# Crystals of space group C2/m: densities

Listed below are 12 crystals of space group C2/m together with their densities, as calculated in the unnamed plane-wave code at the r2SCAN level. The mean atomic mass in the table is not a calculated result. It follows directly from the chemical formula.

```
crystal     mean atomic mass (u)  density (g/cm³)
YGa6InN8                    45.9              7.2
SiGeSn                      73.1              4.8
SrCaCd4As4                  87.7              5.8
Na3ClF2                     23.7              2.5
Al2GaCu3S6                  42.2              3.7
In3Ag5O4                    79.0              6.8
Ta2Nb4C3                    85.5             10.1
Ir5Ru                      177.0             20.9
Ca3Zr2HfN6                  47.1              5.9
NiCuPd2Sn4                 101.2              8.9
NbW2Mo3                    124.7             12.9
VW3Si6Ge2                   76.4              9.3
```

There is a tendency, rather than a strict rule, for a higher mean atomic mass to accompany a higher density. One case running against this is SrCaCd4As4, whose mean atomic mass (87.7 u) exceeds that of YGa6InN8 (45.9 u) while its density (5.8 g/cm³) is lower than that of YGa6InN8 (7.2 g/cm³). The larger volume per atom of SrCaCd4As4 accounts for its lower density compared with YGa6InN8, despite its heavier atoms. Density equals mean atomic mass over volume per atom, and the volumes are 25.1 Å³ and 10.7 Å³ respectively. The highest density in the table belongs to Ir5Ru, at 20.9 g/cm³, and the lowest to Na3ClF2, at 2.5 g/cm³.

Whether all of these crystals can be made is not something these calculations reveal, and some exist only on paper.